Computed elastic constant C33, formation energy, volume per atom and elastic constant C12 for a set of crystals of four elements

Here you find 16 crystals of four elements with their elastic constant C33, formation energy, volume per atom and elastic constant C12, each calculated with MACE-MPA-0 in MACE.

```
crystal,C33 (GPa),formation energy (eV/atom),volume per atom (Å³),C12 (GPa)
ZrVMoN3 (I4mm),402.4,-0.99,10.77,254
ZrHfRuN3 (P-3m1),294.7,-0.99,11.42,246
Co2Ru4WMo (P-6m2),510.2,0.12,13.67,211
MnFeNi3Pt3 (P4mm),278.9,-0.19,13.41,164
TiSnPb2O6 (P4/mmm),259.2,-1.97,13.24,109
CoPd3Te2Se2 (P3m1),129.5,-0.26,19.60,93
TaGaGeC (P3m1),126.4,0.20,16.83,84
YAlFe3Si (P6_3/mmc),236.7,-0.41,14.69,83
MgHgSi2S6 (R3),77.5,-0.52,19.30,75
InAuPdSn (P3m1),152.0,-0.36,22.00,74
AlInC3N6 (R3c),353.2,-0.28,12.59,62
Mg2ZnCdSe4 (R-3m),109.4,-0.82,21.19,48
BeCd3Se2S2 (P3m1),110.8,-0.61,24.85,44
GaIn5As5P (P3m1),100.3,-0.24,28.31,39
Ca4SbPO (I4mm),89.9,-1.69,24.51,32
RbMg4As2P (P4/mmm),32.6,-0.62,25.49,16
```

The volume per atom and the elastic constant C12 mostly move in opposite directions: where the volume per atom is larger, the elastic constant C12 is usually lower. The tendency breaks for CoPd3Te2Se2 and AlInC3N6. With 19.60 Å³ against 12.59 Å³, the volume per atom of CoPd3Te2Se2 is larger, yet its elastic constant C12 (93 GPa) is higher than that of AlInC3N6 (62 GPa).